### Distance to the site's neighbours and change in volume per atom across point defects in crystals that contain niobium

The table below holds calculated values of distance to the site's neighbours and change in volume per atom for 13 point defects in crystals that contain niobium. All of them come from CHGNet 0.3.0 runs in the chgnet package.

| crystal | crystal structure | defect | mean distance to neighbours (Å) | change in volume (%) |
|---|---|---|---|---|
| TiNbSi4 | C2/m | 25% W | 2.6448 | −1.545 |
| Ba3SrNb2O9 | P-3m1 | Mo-doped, cell of 30 atoms | 1.9162 | −1.011 |
| TaNbRu2 | P4/mmm | 25% W, −0.8% biaxial strain in the (001) plane | 2.7165 | −0.556 |
| Hf2TiNbN4 | Pmn2_1 | 12.5% Na | 2.2946 | −0.347 |
| Nb2AlC | P6_3/mmc | 25% Ga | 2.9936 | −0.134 |
| NbRh3 | Cu3Au type | 8.33% Pd | 2.7863 | 0.636 |
| Nb3Al | Pm-3n | 4.17% Zr | 3.0632 | 0.851 |
| TaNbAl2O8 | Cm | F-doped, cell of 36 atoms | 1.9910 | 0.880 |
| LiNbO3 | R3c | 25% Te | 2.0919 | 0.910 |
| TiNbAl6 | Cmmm | 2.78% Sn | 2.9406 | 1.260 |
| TiNbPd2Si2 | Pmn2_1 | 25% As | 2.6473 | 1.743 |
| Li3NbO4 | I-43m | S-doped, cell of 32 atoms | 2.4464 | 5.747 |
| KNbO3 | Amm2 | 16.7% S | 2.4928 | 13.396 |

TiNbSi4 with 25% W shows the smallest change in volume per atom, −1.545 %, and KNbO3 with 16.7% S the largest, 13.396 %. Knowing the change in volume per atom tells us little about the distance to the site's neighbours here.